**Crystals that contain tellurium: effective hole mass, effective electron mass and mean nearest-neighbour distance**

Calculations with PBE, run in CP2K 2026.2, supplied the effective hole mass, effective electron mass and mean nearest-neighbour distance of the 6 crystals that contain tellurium collected in the table below.

```
crystal       structure  hole mass (mₑ)  electron mass (mₑ)  mean nearest-neighbour distance (Å)
Zn4TeSeS2         I-42m           0.257                 0.1                                2.444
Sn2TeS3              C2           1.134                 0.4                                2.515
Zn2TeSe            P3m1           0.179                 0.1                                2.548
TiFeTe     half-Heusler           1.243                 0.7                                2.559
Zn7Te5Se2           R3m           0.195                 0.1                                2.599
KInTe2           I4/mcm           0.596                 0.3                                3.081
```

The effective electron mass and the mean nearest-neighbour distance show no clear connection in this table. At one end of the range stands KInTe2, whose mean nearest-neighbour distance of 3.081 Å is the largest here. At the other end is Zn4TeSeS2, with 2.444 Å.